Here are 8 crystals of two elements, each with its band gap and reflectance at 589 nm as calculated using r2SCAN+rVV10 in VASP.

| crystal | structure | band gap (eV) | reflectance at 589 nm (%) |
|---|---|---|---|
| TiPt | CsCl type | 0.00 | 36.38 |
| TiSe5 | Cmcm | 0.00 | 47.80 |
| SnS | Cmcm | 0.30 | 49.18 |
| HfS2 | P6_3/mmc | 0.41 | 31.95 |
| CdS | rock salt | 0.71 | 26.15 |
| SnS2 | P6_3mc | 1.56 | 25.90 |
| Mg2C3 | Pnnm | 1.93 | 20.74 |
| Se2C | Cmce | 2.02 | 25.55 |

SnS has the highest reflectance at 589 nm in the table, 49.18 %, and Mg2C3 the lowest reflectance at 589 nm, 20.74 %. Where the band gap is larger, the reflectance at 589 nm is usually lower. The trend is not without exceptions. The band gap of SnS is larger than that of TiPt, 0.30 eV compared with 0.00 eV, but the reflectance at 589 nm of SnS is higher: 49.18 % against 36.38 %.